Using VASP, I obtained the densities of states near the Fermi level of 7 crystals of space group P6_3/mmc at the LDA level. These calculated values are listed in the table. For the geometries, I used structures relaxed beforehand with a different method, PBEsol. I obtained the mean atomic mass from the chemical formula alone, not from the calculations.

```
crystal  mean atomic mass (u)  DOS within 0.2 eV of the Fermi level (states/eV per atom)
TaW2C2                 114.53                                                        0.5
Ti2TaC2                 60.14                                                        0.6
Ni2Si                   48.49                                                        0.5
TaAl2C2                 51.79                                                        0.2
Zr2TaC2                 77.48                                                        0.4
Re2Si                  133.50                                                        1.0
BaTaTe3                140.22                                                        0.4
```

Of the crystals in the table, Re2Si has the highest density of states near the Fermi level, 1.0 states/eV per atom, and TaAl2C2 has the lowest, 0.2 states/eV per atom. In this table I find no clear relation between the density of states near the Fermi level and the mean atomic mass. The 4 crystals that contain carbon have a mean density of states near the Fermi level of 0.4 states/eV per atom, compared with 0.6 states/eV per atom for the remaining ones.